For 12 crystals of space group P4/mmm, the density and mean nearest-neighbour distance were calculated in SIESTA at the AM05 level and are listed below. No calculation is behind the mean atomic mass. It is fixed by the formula.

```
crystal	density (g/cm³)	mean atomic mass (u)	mean nearest-neighbour distance (Å)
LaLuN2	8.9	85.47	2.515
ZrHfSiB	7.8	77.15	2.542
SrMnNO2	5.7	37.71	2.033
BaSr2Hf3O9	7.8	66.14	2.223
Sr2TiSnO6	5.7	43.78	2.128
CuScO2	5.6	35.12	2.031
LiZnAg2	8.1	72.02	2.681
Sr2GaAgO4	5.6	52.10	2.129
BaCaSn2O6	6.1	51.08	2.217
TaNbC2	11.3	74.47	2.219
HfNb2N3	10.4	67.72	2.192
Hf5TiN6	12.7	85.36	2.198
```

The largest mean nearest-neighbour distance in the table belongs to LiZnAg2 (2.681 Å), the smallest to CuScO2 (2.031 Å). Where mean nearest-neighbour distance is larger, mean atomic mass is usually higher too. Against the tendency, BaSr2Hf3O9 shows a larger mean nearest-neighbour distance than Hf5TiN6 (2.223 Å vs. 2.198 Å), while its mean atomic mass is lower (66.14 u vs. 85.36 u).